Using AM05 as implemented in SIESTA, we obtain the ionisation energy and minimum direct gap of 8 films with (10-10) faces, shown in the table. The calculations start from structures relaxed with PBEsol.

| crystal | crystal structure | film | ionisation energy (eV) | minimum direct gap (eV) |
|---|---|---|---|---|
| BeO(10-10) | wurtzite | 9.3 Å | 7.45 | 6.3 |
| AlP(10-10) | wurtzite | 13.4 Å | 5.46 | 1.9 |
| AlAs(10-10) | wurtzite | 10.4 Å | 5.21 | 1.7 |
| GaP(10-10) | – | 10 Å, P at the surface | 5.11 | 1.5 |
| BP(10-10) | wurtzite | 11.0 Å | 4.82 | 1.5 |
| In6SbAs3P2(10-10) | P31m | 19.3 Å | 4.72 | 0.7 |
| AlSb(10-10) | wurtzite | 11.3 Å | 4.67 | 1.1 |
| SiGe(10-10) | wurtzite | 13.5 Å, H-capped | 4.20 | 0.8 |

In most cases, the crystal with the larger minimum direct gap also has the higher ionisation energy. The tendency does not hold for AlSb(10-10) and In6SbAs3P2(10-10). With a minimum direct gap of 1.1 eV, AlSb(10-10) exceeds In6SbAs3P2(10-10) (0.7 eV) in this respect, but its ionisation energy of 4.67 eV is lower than that of In6SbAs3P2(10-10), which is 4.72 eV. The minimum direct gap ranges from 0.7 eV for In6SbAs3P2(10-10) to 6.3 eV for BeO(10-10).